## Mean nearest-neighbour distance, maximum zone-centre phonon frequency without LO shift, density and minimum optical phonon frequency in crystals that contain silicon

Below you find the mean nearest-neighbour distance, maximum zone-centre phonon frequency without LO shift, density and minimum optical phonon frequency of 8 crystals that contain silicon. None of these values were measured. They were calculated with PET-OMat-S in UPET.

```
crystal    structure  mean nearest-neighbour distance (Å)  max. phonon at Γ, no LO shift (cm⁻¹)  density (g/cm³)  min. optical phonon at Γ (cm⁻¹)
HfSi5N8           Pm                               1.7603                                  1079            4.396                               40
TaWSiC          Pmm2                               2.3183                                   588           12.220                              107
NiPdRuSi6       P3m1                               2.3960                                   348            5.381                               56
PdRuSiGe      Pmn2_1                               2.4597                                   378            8.582                               93
Pd8Si7Ge          Pm                               2.4618                                   358            7.623                               65
HfTi7Si8          Cm                               2.4948                                   456            5.021                              118
ScNbSi4         F222                               2.5967                                   402            4.463                              174
W3MoSi8         C2/m                               2.6083                                   430            8.840                              137
```

- Which crystal has the highest minimum optical phonon frequency? The answer is ScNbSi4, with 174 cm⁻¹. The lowest minimum optical phonon frequency is found for HfSi5N8, with 40 cm⁻¹.
- There is a tendency in the table. Crystals with a larger mean nearest-neighbour distance generally show a higher minimum optical phonon frequency. It holds for most crystals, but not necessarily for all.
- Be careful with this trend. For Pd8Si7Ge, the mean nearest-neighbour distance is 2.4618 Å and the minimum optical phonon frequency is 65 cm⁻¹. For TaWSiC, the mean nearest-neighbour distance is 2.3183 Å and the minimum optical phonon frequency is 107 cm⁻¹. Here the larger mean nearest-neighbour distance comes with a minimum optical phonon frequency that is lower.
- Take the 3 crystals that contain palladium. Their minimum optical phonon frequency averages 71 cm⁻¹. The other crystals average 115 cm⁻¹.

One caution applies here. Some of these crystals exist only on paper. Calculations of this kind do not tell us whether all of them can be made.